So we have 18 crystals of space group P-3m1. For each, the table shows the elastic constant C33, mean nearest-neighbour distance and Poisson's ratio, calculated with PBEsol. The code was VASP.

```
crystal    C33 (GPa)  mean nearest-neighbour distance (Å)  Poisson's ratio
CdAg2S2        107.6                                 2.64            0.433
Zr2CN4         319.7                                 1.73            0.408
Cd3Pd2         192.3                                 2.72            0.390
Y2S3            84.7                                 2.70            0.384
Bi2O3          142.3                                 2.37            0.371
ZnPb2Te3        74.0                                 3.04            0.360
BaAg2S2        104.5                                 2.71            0.354
Nb4Ru2CN       466.3                                 2.30            0.346
Cd3Te2Se        88.0                                 2.92            0.321
Bi2SO2         160.0                                 2.46            0.319
NbAl2Ru3       385.5                                 2.60            0.292
MgPb2SeS2       99.9                                 2.83            0.288
MgPb2S3        104.8                                 2.79            0.285
KIrS2          111.8                                 2.58            0.273
Sn6SeS5         85.9                                 2.88            0.271
CaZn2As2       111.0                                 2.60            0.263
HfNbC2         664.2                                 2.29            0.246
SrCa2S3        100.1                                 2.86            0.228
```

- The Poisson's ratio runs from 0.228 for SrCa2S3 up to 0.433 for CdAg2S2.
- What about the mean nearest-neighbour distance and the Poisson's ratio? In this table I don't see a clear link between them.
- Mean Poisson's ratio: 0.381 for the 3 crystals that contain cadmium, 0.313 for the others.